# Calculated change in volume per atom and distance to the site's neighbours: point defects in crystals that contain gold

10 point defects in crystals that contain gold, change in volume per atom and distance to the site's neighbours. All values calculated with PET-MAD-S 1.6 in UPET.

```
crystal,crystal structure,defect,change in volume (%),mean distance to neighbours (Å)
Al5AuW2,P4/mmm,"Zn-doped, cell of 32 atoms",-1.01,2.7237
In2Au,antifluorite,6.25% Ag,-0.88,2.8866
Rb4Au7Sn2,R-3m,"Ba-doped, cell of 26 atoms",-0.71,3.8540
LiCuAu,Imma,8.33% Al,-0.18,3.0367
AgAu,WC type,8.33% Cd,0.41,2.9332
CuAu3,Cmmm,12.5% Pt,0.74,2.8656
Ag6Au7,R-3m,"Pb-doped, cell of 52 atoms",0.89,3.3047
AuSn,NiAs type,"Y-doped, cell of 32 atoms",2.50,3.0587
Li2GaAu,F-43m,25% Pb,5.91,2.8614
ZnAu,CsCl type,25% In,6.41,2.8139
```

The data show no clear dependence of change in volume per atom on distance to the site's neighbours.